The table below lists the calculated bulk modulus, Debye temperature and density of 10 crystals of space group I4_1md, obtained with PBEsol in GPAW.

| crystal | bulk modulus (GPa) | elastic Debye temperature (K) | density (g/cm³) |
|---|---|---|---|
| TaS | 217.88 | 400.6 | 11.759 |
| NbS | 201.15 | 526.1 | 6.866 |
| TiS | 159.91 | 669.8 | 4.637 |
| VS | 187.25 | 663.5 | 5.360 |
| WP | 261.95 | 430.7 | 12.454 |
| NbP | 202.99 | 543.0 | 6.617 |
| TaP | 219.15 | 433.1 | 11.350 |
| NbAs | 177.58 | 433.3 | 8.133 |
| SiCO4 | 151.28 | 736.8 | 3.001 |
| SnSiO4 | 218.53 | 642.1 | 5.814 |

The bulk modulus ranges from 151.28 GPa for SiCO4 up to 261.95 GPa for WP. As a rule, though not without exceptions, a higher bulk modulus goes together with a higher density in this table.

Compare SnSiO4 with NbAs. With 218.53 GPa against 177.58 GPa, SnSiO4 has the higher bulk modulus, and still its density is lower: 5.814 g/cm³ against 8.133 g/cm³. For TaP the bulk modulus is 219.15 GPa, for SnSiO4 it is 218.53 GPa, nearly equal. Their density, however, is 11.350 g/cm³ and 5.814 g/cm³ respectively.